We ran PBE calculations in VASP 6.6.1 for 8 crystals of three elements, and the table shows the resulting mean nearest-neighbour distance and formation energy. Unlike the other columns, the mean atomic mass is worked out from the formula alone.

| crystal | mean nearest-neighbour distance (Å) | formation energy (eV/atom) | mean atomic mass (u) |
|---|---|---|---|
| Mg3As2O8 (P2_1/c) | 1.79 | -2.0436 | 27.0 |
| TaRu3O8 (Cmmm) | 1.97 | -1.5102 | 51.0 |
| MgCd2Se3 (P3m1) | 2.64 | -0.8294 | 81.0 |
| Al4AsP3 (Cm) | 2.39 | -0.5902 | 34.5 |
| Ti2Ru3W (P4/mmm) | 2.65 | -0.4031 | 97.1 |
| Ga2AsP (C2/m) | 2.38 | -0.2480 | 61.3 |
| TaSbSe5 (Cmcm) | 2.55 | -0.0443 | 99.7 |
| Si3Ge5Pb2 (Cm) | 2.49 | 0.1758 | 86.2 |

Looking at formation energy and mean atomic mass side by side, most crystals with a higher formation energy also show a higher mean atomic mass. An example that goes the other way: the formation energy of Al4AsP3 (-0.5902 eV/atom) is higher than that of TaRu3O8 (-1.5102 eV/atom), and still Al4AsP3 has a lower mean atomic mass, 34.5 u compared with 51.0 u. At the upper end of the formation energy range is Si3Ge5Pb2, with 0.1758 eV/atom. At the lower end is Mg3As2O8, with -2.0436 eV/atom.